Films with (010) faces: mean nearest-neighbour distance and surface energy

Each row is one of 11 films with (010) faces. The columns give the mean nearest-neighbour distance and surface energy. These are calculated values, obtained with PET-OMat-S in UPET.

| crystal | crystal structure | film | mean nearest-neighbour distance (Å) | surface energy (J/m²) |
|---|---|---|---|---|
| ZnCd2Te2Se(010) | Imm2 | 4.4 Å | 2.636 | 0.2 |
| Sr3P4(010) | Fdd2 | 4.3 Å | 2.587 | 0.5 |
| YbBiSb(010) | Amm2 | 6.9 Å | 3.106 | 0.6 |
| La2AuPt(010) | Amm2 | 7.9 Å | 2.941 | 0.8 |
| Fe2Ni(010) | Immm | 6.8 Å | 2.463 | 2.4 |
| Ta2NbWMo2(010) | Cmm2 | 4.6 Å | 2.669 | 2.5 |
| HfMoSi(010) | Pnma | 5.2 Å | 2.573 | 2.6 |
| Zr2CN(010) | C2/m | 8.2 Å | 2.205 | 2.7 |
| Ta3CN2(010) | Amm2 | 13.7 Å | 2.076 | 2.7 |
| Hf2CN(010) | C2/m | 8.1 Å | 2.185 | 2.9 |
| TaNbC2(010) | R-3m | 4.7 Å | 2.181 | 3.0 |

TaNbC2(010) has the highest surface energy in the table, 3.0 J/m². ZnCd2Te2Se(010) has the lowest surface energy, 0.2 J/m². The table shows a trend. Where the surface energy is higher, the mean nearest-neighbour distance is mostly smaller. The trend does not hold for YbBiSb(010) and ZnCd2Te2Se(010). Surface energy: 0.6 J/m² for YbBiSb(010), 0.2 J/m² for ZnCd2Te2Se(010). Mean nearest-neighbour distance: 3.106 Å for YbBiSb(010), 2.636 Å for ZnCd2Te2Se(010). So YbBiSb(010) has the higher surface energy, but its mean nearest-neighbour distance is larger.